**Crystals of two elements compared by densities of states near the Fermi level**

These 16 crystals of two elements are listed with their densities of states near the Fermi level, which we calculated with PBE in ABINIT. The mean atomic mass column comes from the formula alone, not from the calculations.

```
crystal  structure  mean atomic mass (u)  DOS within 0.2 eV of the Fermi level (states/eV per atom)
TaV         P2_1/m                115.95                                                      1.555
Ru3Mo2        R-3m                 99.02                                                      1.246
RhGe     CsCl type                 87.77                                                      1.189
AgMo          R-3m                101.91                                                      0.780
MoN        WC type                 54.98                                                      0.558
VO2       P4_2/mnm                 27.65                                                      0.512
PtBi     NiAs type                202.03                                                      0.484
Al2Pb         Immm                 87.05                                                      0.482
AgO       P4_2/mmc                 61.93                                                      0.451
TaN      rock salt                 97.48                                                      0.422
PtSn4         Ccce                133.98                                                      0.344
LiBi        P4/mmm                107.96                                                      0.336
Hf3N2         R-3m                112.70                                                      0.311
Ge3C          P3m1                 57.48                                                      0.273
TaP        WC type                105.96                                                      0.156
Si2Pb         C2/m                 87.79                                                      0.098
```

Sorting by mean atomic mass does not put the density of states near the Fermi level in any recognisable order. The density of states near the Fermi level spans from Si2Pb, at 0.098 states/eV per atom, to TaV, at 1.555 states/eV per atom.